This table gathers calculated net spin moments per atom for 8 crystals of space group P3m1. The calculations were done in VASP with LAK. All structures used here had first been relaxed with PBE+D3(BJ). Note for the mean atomic mass: it comes from the formula alone, not from the calculations.

```
crystal     mean atomic mass (u)  net moment per atom (μB)
ReW3Se2S6                   90.7                      0.08
ReW2MoSe8                  106.8                      0.08
ReMo3Se3S5                  72.6                      0.08
VMo2Se3S3                   64.0                      0.10
VMoTe2S2                    77.7                      0.15
VMoTeSeS2                   69.6                      0.16
V2Pt3Se9S                   95.3                      0.16
ReWSeS3                     90.9                      0.17
```

Sorting by net spin moment per atom leaves the mean atomic mass without a clear pattern. The 4 crystals that contain rhenium have a mean net spin moment per atom of 0.10 μB, the others one of 0.14 μB.